The table below lists the band gaps of 13 crystals of space group C2, calculated with PBE in GPAW 26.7.0. The geometries are taken from an earlier relaxation carried out with PBEsol. The column of mean atomic masses is derived from the formulas and is independent of the calculations.

```
crystal      band gap (eV)  mean atomic mass (u)
KLiTa2O6             4.292                    50
HfTi2O6              3.866                    41
Li2TaNbO6            3.798                    38
NaGaSiGeO6           3.525                    29
Si2GeSnO8            3.463                    31
ScGa2InB4N8          2.575                    28
Hf3Si3N8             1.698                    52
Al3InHg2Se8          1.364                    88
Sn2Se3S              1.236                    84
Si5Ge6Pb             0.382                    65
Sc2GeTe2Se2          0.245                    82
VInAs                0.000                    80
AlIn4As3N2           0.000                    74
```

Sorting the table by mean atomic mass shows the band gap changing in the opposite direction in most cases, if not in all. Among the crystals that break the pattern are KLiTa2O6 and ScGa2InB4N8, where a higher mean atomic mass for KLiTa2O6 (50 u against 28 u) goes with a larger band gap (4.292 eV against 2.575 eV). A mean band gap of 3.789 eV is found for the 5 crystals that contain oxygen, compared with 0.938 eV for all other entries.